**Defect formation energy and gap between filled and empty levels of point defects in crystals that contain nitrogen**

Let us work through a set of 12 point defects in crystals that contain nitrogen. Their defect formation energy and gap between filled and empty levels were calculated with VASP 6.6.1 at the PBEsol level and are listed below.

| crystal | crystal structure | defect | defect formation energy (eV) | gap between filled and empty levels (eV) |
|---|---|---|---|---|
| Si3Ge3N8 | Cc | Ge-on-Si antisite (site 1 of 3), cell of 28 atoms | 2.337 | 3.294 |
| TiSiN2O | Cc | O vacancy, cell of 39 atoms | 5.631 | 1.633 |
| AlIn5N6 | P3m1 | Al-on-In antisite (site 5 of 5), cell of 36 atoms | -2.793 | 0.057 |
| AlGa5N6 | P31m | Ga vacancy (site 1 of 2), cell of 35 atoms | 7.595 | 0.040 |
| ScAlIn2N4 | Cmmm | N vacancy (next to 1 Al, 4 In and 1 Sc), cell of 31 atoms | 2.290 | 0.000 |
| GaIn3N4 | P-43m | In-on-Ga antisite, cell of 32 atoms | 1.060 | 0.000 |
| Si2GeN4 | Pm | N vacancy (site 5 of 8), cell of 27 atoms | 4.625 | 0.000 |
| SiGe5N8 | Cc | N vacancy (site 2 of 8), cell of 27 atoms | 3.700 | 0.000 |
| Sc2GaN3 | P3m1 | Ga vacancy (site 1 of 2), cell of 35 atoms | 6.577 | 0.000 |
| Sc2AlN3 | P-3m1 | Al vacancy, cell of 23 atoms | 8.171 | 0.000 |
| Ba2ZnN2 | I4/mmm | O interstitial, cell of 26 atoms | -1.564 | 0.000 |
| AlSnHN2 | P-6m2 | Sn-on-Al antisite, cell of 30 atoms | 2.550 | 0.000 |

The gap between filled and empty levels and the defect formation energy do not seem to follow each other here in any clear way. Reading down the defect formation energy column, the Al vacancy in Sc2AlN3 has the highest value at 8.171 eV, and the Al-on-In antisite in AlIn5N6 has the lowest at -2.793 eV. Splitting the table helps here. The 3 crystals that contain indium average 0.186 eV in defect formation energy, while the rest average 4.402 eV. Each defect is neutral, and any atom added or removed is exchanged with its pure element.